Each of the 8 crystals of three elements in the table was calculated with PBE using the unnamed code, and the columns give their mean nearest-neighbour distance, density and net spin moment per atom.

```
crystal   structure  mean nearest-neighbour distance (Å)  density (g/cm³)  net moment per atom (μB)
CoRe2Si       F-43m                                2.592           14.232                       0.5
FeNiPt           Cm                                2.551           13.142                       1.3
Co8CN         Fm-3m                                2.018            7.981                       1.2
ScMn6Sn6     P6/mmm                                2.742            7.967                       1.0
FeCo2Si     Heusler                                2.435            7.535                       1.4
FeCoB2         Pmma                                1.966            7.201                       0.2
ZrCr3N4        Cmmm                                2.103            6.393                       1.0
VP2O7          P2_1                                1.573            2.847                       0.1
```

Of the crystals listed, ScMn6Sn6 has the largest mean nearest-neighbour distance, 2.742 Å, and VP2O7 the smallest, 1.573 Å. The density and the mean nearest-neighbour distance go roughly hand in hand: a higher density usually comes with a larger mean nearest-neighbour distance. An exception is found in FeNiPt and ScMn6Sn6, where the crystal with the higher density, FeNiPt (13.142 g/cm³ against 7.967 g/cm³), has the smaller mean nearest-neighbour distance, 2.551 Å against 2.742 Å. Co8CN and ScMn6Sn6 have nearly the same density (7.981 g/cm³ and 7.967 g/cm³), but clearly different values of mean nearest-neighbour distance, 2.018 Å and 2.742 Å.